Calculated Debye temperatures for crystals of three elements

This table gathers calculated Debye temperatures for 19 crystals of three elements. The calculations were done in UPET 0.3.1 with PET-OMAD-S. Note for the mean atomic mass: it comes from the formula alone, not from the calculations.

```
crystal       structure  mean atomic mass (u)  elastic Debye temperature (K)
TiNbB4           P6/mmm                 30.67                          979.7
TiWN2             P-6m2                 64.93                          668.2
TiNiSi     half-Heusler                 44.88                          582.7
Zr3Hf4N7           R-3m                 77.55                          530.0
TiMo2N           P4/nmm                 63.44                          524.3
Sc3InN            Pm-3m                 52.74                          506.8
HfTiN2              R3m                 63.59                          429.1
PtRhMo6            Pm-3                109.21                          373.6
TaNbSi             Fmmm                100.65                          351.7
Zn4SeS3           P-43m                 54.58                          326.4
Ti2Zn5Ir         I4/mmm                 76.86                          303.3
SrMgSe2          P4/mmm                 67.47                          298.8
LiMoSe2            R-3m                 65.21                          293.6
LuPtSi             Pnma                132.71                          267.7
Zn4Te3Se           P3m1                 90.41                          229.6
In5SbAs4           Imm2                 99.55                          220.0
ZrTaV4               Cm                 79.32                          219.9
In5Sb3As2          Imm2                108.92                          206.2
Cd4SeS3            Amm2                 78.10                          200.0
```

Of the crystals in the table, TiNbB4 has the highest Debye temperature, at 979.7 K, and Cd4SeS3 has the lowest Debye temperature, at 200.0 K. On the whole, the mean atomic mass goes down as the Debye temperature goes up: where the Debye temperature is higher, the mean atomic mass tends to be lower. The tendency does not hold everywhere. Compare Zr3Hf4N7 and Zn4SeS3: the Debye temperature is 530.0 K for Zr3Hf4N7 and 326.4 K for Zn4SeS3, while the mean atomic mass is 77.55 u for Zr3Hf4N7 and 54.58 u for Zn4SeS3, so the mean atomic mass of Zr3Hf4N7 is higher. PtRhMo6 and Cd4SeS3 are another exception: PtRhMo6 has the higher Debye temperature (373.6 K against 200.0 K), yet its mean atomic mass is higher, at 109.21 u compared with 78.10 u. The 6 crystals that contain titanium have a mean Debye temperature of 581.2 K, the others one of 309.6 K.